For 10 films with (11-20) faces that contain oxygen we calculated the minimum direct gap and electron affinity with PBE+D3 in CP2K 2026.2. The values are set out in the following table. The geometries used here are those obtained from an earlier relaxation with PBE.

```
crystal           crystal structure                   film  minimum direct gap (eV)  electron affinity (eV)
InCuO2(11-20)                  R-3m                  5.0 Å                     0.23                   4.440
ZnAlInO4(11-20)                 R3m                  4.9 Å                     1.28                   4.532
ZnGeO3(11-20)                   R3c                  5.1 Å                     1.38                   5.407
MgZn3O4(11-20)                 P3m1                  8.2 Å                     1.65                   4.300
AlInO3(11-20)                   R3c                  7.8 Å                     1.69                   4.982
Zn6Cd2S7O(11-20)                  –  8 Å, O at the surface                     1.94                   4.031
RbLaO2(11-20)                  R-3m                  3.8 Å                     2.17                   1.150
La2SO2(11-20)                 P-3m1                  8.1 Å                     2.64                   1.609
Al2O3(11-20)                   R-3c                  4.8 Å                     2.88                   3.885
LaLuO3(11-20)                  P3m1                  7.5 Å                     3.02                   1.252
```

Of the crystals listed, LaLuO3(11-20) has the largest minimum direct gap (3.02 eV) and InCuO2(11-20) the smallest (0.23 eV). The data suggest that the minimum direct gap is generally smaller for crystals with a larger electron affinity. This does not hold for every pair. ZnGeO3(11-20) has the larger electron affinity (5.407 eV against 4.440 eV for InCuO2(11-20)), yet its minimum direct gap is larger: 1.38 eV against 0.23 eV. Splitting the table, the 3 crystals that contain indium give a mean minimum direct gap of 1.07 eV and the others 2.24 eV.